# Volume per atom and minimum direct gap for a set of crystals that contain silver

The table below holds the volume per atom and minimum direct gap for 8 crystals that contain silver. All values are computed with PBE+D3 in VASP.

```
crystal    structure  volume per atom (Å³)  minimum direct gap (eV)
CuAgO           Cmme                 15.54                     0.25
AgBiSe2         R-3m                 24.52                     0.90
AgGaS2         I-42d                 21.26                     1.05
AgBiS2          R-3m                 21.97                     1.25
Na2InAgO2       I4mm                 17.42                     1.25
Na2TlAgO2       I4mm                 17.86                     1.38
KNa2AgO2        I4mm                 18.38                     2.23
AgCl       rock salt                 21.05                     3.04
```

Knowing the minimum direct gap of a crystal in this table tells little about its volume per atom.